Mean nearest-neighbour distance, formation energy and density for a set of crystals of space group Cm that contain tin

This table holds calculated mean nearest-neighbour distance, formation energy and density for 17 crystals of space group Cm that contain tin. The method is PBE, the program CP2K. The formula alone fixes the mean atomic mass, so it is not a result of the calculations. Whether each of these crystals can actually be made is not shown by such calculations, and some are known only on paper.

```
crystal	mean nearest-neighbour distance (Å)	formation energy (eV/atom)	density (g/cm³)	mean atomic mass (u)
SiSnC8	1.6563	0.8027	4.81	24.29
SiSnPbC	2.2816	0.6130	6.54	91.50
SnGeSiC	2.1538	0.5038	5.06	57.86
Si5GeSn2	2.4674	0.1809	3.83	56.31
Si2GeSn	2.4800	0.1419	4.12	61.88
Si3Ge4Sn	2.4595	0.1036	4.28	61.69
Si4Ge6SnPb	2.4703	0.1018	4.87	72.84
Si7Ge3Sn2	2.4330	0.0979	3.81	54.33
SiSn7	2.7701	0.0846	5.13	107.38
In5Ag4AuSn2	2.9404	-0.0106	8.59	120.00
GeSnSb4Te8	2.8862	-0.0467	5.74	121.37
GeSnSb4S8	2.5363	-0.1767	4.13	66.78
GeSnSb4Se8	2.6715	-0.1923	5.24	93.58
Sn4TeSe2S5	2.6752	-0.2741	4.71	76.72
Ba2Sr2Si5Sn3	2.7805	-0.3453	4.48	78.87
Ga2Pd3Sn2	2.6470	-0.4038	8.32	99.45
ZnSn5O6	2.1676	-1.1563	5.35	62.91
```

The density ranges from 3.81 g/cm³ for Si7Ge3Sn2 to 8.59 g/cm³ for In5Ag4AuSn2. Crystals with a higher mean atomic mass mostly have a higher density as well. Si2GeSn and SiSnC8 run against this: Si2GeSn has the higher mean atomic mass (61.88 u against 24.29 u), yet its density is lower (4.12 g/cm³ against 4.81 g/cm³). The lower density of Si2GeSn compared with SiSnC8 comes from its volume per atom, 25.0 Å³ against 8.4 Å³. This more than offsets its heavier atoms. One more counterexample is given by GeSnSb4S8 and SnGeSiC. The mean atomic mass of GeSnSb4S8, 66.78 u, is higher than the 57.86 u of SnGeSiC, yet the density of GeSnSb4S8, 4.13 g/cm³, is lower than the 5.06 g/cm³ of SnGeSiC. With more room per atom (26.8 Å³ against 19.0 Å³), GeSnSb4S8 ends up less dense than SnGeSiC, even though its atoms are heavier. Similar mean atomic mass does not mean similar density: In5Ag4AuSn2 and GeSnSb4Te8 have 120.00 u and 121.37 u, but 8.59 g/cm³ and 5.74 g/cm³.